Results for crystals that contain niobium: transverse speed of sound and density

For 14 crystals that contain niobium, the table gives the transverse speed of sound and density as calculated with MACE-MPA-0 in MACE 0.3.16.

\begin{tabular}{lrrr}
\hline
crystal & structure & transverse speed of sound (km/s) & density (g/cm³) \\
\hline
ZrTa2NbSi3Ge & Pm & 2.7 & 8.69 \\
NbMo & CsCl type & 2.8 & 9.28 \\
Nb6AlIn & Pm-3 & 2.8 & 7.93 \\
NbBiO4 & Cmmm & 2.9 & 6.89 \\
Nb3AlCo8 & C2/m & 3.1 & 8.64 \\
Hf3NbO8 & C2/m & 3.2 & 8.27 \\
LaY5Nb2O14 & C2/m & 3.6 & 5.44 \\
NbGaO4 & P2\_1/c & 3.7 & 6.08 \\
NbMnP2 & P-3m1 & 3.9 & 6.12 \\
Sc2TaNbO8 & Cmmm & 3.9 & 5.56 \\
NbAlO4 & P2\_1 & 4.0 & 4.99 \\
Ta2NbC3 & Immm & 4.1 & 12.05 \\
ZrNbCN & P4/mmm & 4.4 & 7.42 \\
TaNb3C4 & Pmmm & 4.5 & 9.27 \\
\hline
\end{tabular}

Across these crystals, the density gives no clear indication of the transverse speed of sound. The mean density is 9.58 g/cm³ for the 3 crystals that contain carbon and 7.08 g/cm³ for all others. Nearly equal in density (9.28 g/cm³ and 9.27 g/cm³), NbMo and TaNb3C4 differ clearly in transverse speed of sound (2.8 km/s and 4.5 km/s).